Take 10 crystals that contain carbon. Their volume per atom and density were worked out with r2SCAN in the unnamed plane-wave code, and that is what the table shows. The mean atomic mass isn't a result of the calculations. It follows directly from the formula.

| crystal | structure | volume per atom (Å³) | mean atomic mass (u) | density (g/cm³) |
|---|---|---|---|---|
| HfNbCN | R3m | 11.5 | 74.4 | 10.7 |
| Zr3W3C5 | Cm | 12.5 | 80.5 | 10.7 |
| ErNbC2 | R-3m | 12.8 | 71.0 | 9.2 |
| Ni5PdC2 | C2 | 10.2 | 53.0 | 8.6 |
| Co4BC | Fdd2 | 9.0 | 43.1 | 7.9 |
| Hf3Al4C6 | R-3m | 11.9 | 55.0 | 7.7 |
| Si2Ge2SnC | P3m1 | 19.7 | 55.4 | 4.7 |
| Si4GeC3 | P-43m | 12.7 | 27.6 | 3.6 |
| Al4GeC2 | R3m | 14.3 | 29.2 | 3.4 |
| ScAl3C3 | P-6m2 | 13.4 | 23.1 | 2.9 |

Averaged over the 3 crystals that contain germanium, the density is 3.9 g/cm³. For the remaining ones it is 8.2 g/cm³. Looking across the table, a higher mean atomic mass tends to come with a higher density. An exception is Si2Ge2SnC: its mean atomic mass is higher than that of Ni5PdC2 (55.4 u against 53.0 u), yet its density is lower (4.7 g/cm³ against 8.6 g/cm³). Although the atoms in Si2Ge2SnC are heavier than those in Ni5PdC2, the volume per atom is 19.7 Å³ against 10.2 Å³, and that extra room is what makes Si2Ge2SnC the less dense crystal.